In the following table, 15 sheets that contain selenium are compared by their layer spacing and band gap. These values come from calculations with LDA in GPAW 26.7.0.

| crystal | form | layer spacing (Å) | band gap (eV) |
|---|---|---|---|
| HfSe2 | 2 layers | 5.99 | 0.221 |
| BiAsTeSe2 | turned 180°, Te over Bi | 9.52 | 0.381 |
| HfTeSe | 2 layers | 6.31 | 0.000 |
| MoSeS | 2 layers | 6.20 | 0.842 |
| MoTeSe | 2 layers | 6.38 | 0.551 |
| GeSb2Se4 | turned 180°, Se over a deeper Se | 12.84 | 0.000 |
| GeSeS | parallel, S over Se | 6.54 | 0.000 |
| GaSe | 2 layers | 7.86 | 1.542 |
| TiSe2 | turned 180°, Se over Se | 6.50 | 0.000 |
| WSe2 | turned 180°, Se over Se | 7.10 | 1.512 |
| MoSe2 | turned 180°, Se over Mo | 6.36 | 1.089 |
| Ga2SeS | turned 180°, S over a hollow | 7.71 | 1.682 |
| Bi2Te2Se | parallel, Te over Bi | 10.12 | 0.489 |
| GaInSe2 | parallel, Se over Ga | 8.03 | 1.062 |
| WTeSe | turned 180°, Se over a hollow | 6.87 | 0.975 |

For this set of crystals, the layer spacing does not follow the band gap in any obvious way.